Listed here are 17 crystals of space group P31m with their effective hole mass, volume per atom, formation energy and density, each obtained from a PBEsol calculation in GPAW.

| crystal | hole mass (mₑ) | volume per atom (Å³) | formation energy (eV/atom) | density (g/cm³) |
|---|---|---|---|---|
| ZnCd5Te6 | 0.17 | 32.8 | -0.3784 | 5.88 |
| Zn3Be3Te2Se3S | 0.38 | 20.8 | -0.5732 | 4.98 |
| Sc5AlN6 | 0.37 | 12.6 | -1.7951 | 3.69 |
| K4Au6S5 | 1.88 | 27.5 | -0.5792 | 6.03 |
| Al5GaN6 | 0.63 | 10.7 | -1.2928 | 3.72 |
| Al3B3SbP2N3 | 0.46 | 12.3 | -0.6040 | 3.81 |
| Mg6Te5Se | 0.46 | 32.0 | -0.8824 | 3.73 |
| AlGa5N6 | 0.45 | 11.6 | -0.6823 | 5.48 |
| B6PN5 | 0.66 | 6.8 | -0.8732 | 3.39 |
| SiGe5Sn3C9 | 0.37 | 13.1 | 0.5076 | 6.03 |
| Mg6TeSe5 | 0.54 | 27.2 | -1.1474 | 3.40 |
| Si5PbC6 | 0.64 | 11.4 | 0.0790 | 5.09 |
| Si5SnC6 | 0.66 | 11.2 | -0.0527 | 4.10 |
| Mg5ZnTe6 | 0.40 | 32.4 | -0.7431 | 4.07 |
| Al3Ga2BAs6 | 0.18 | 21.2 | -0.2619 | 4.45 |
| Tl4Au6S5 | 0.89 | 25.4 | -0.1415 | 9.41 |
| Cs4Au6S5 | 2.90 | 32.4 | -0.6385 | 6.40 |

At 2.90 mₑ, the effective hole mass of Cs4Au6S5 is the largest in the set, while ZnCd5Te6 comes lowest with 0.17 mₑ. No clear connection between effective hole mass and volume per atom appears in these results. Averaged over the 3 crystals that contain gold, the effective hole mass is 1.89 mₑ, compared with 0.46 mₑ for all others.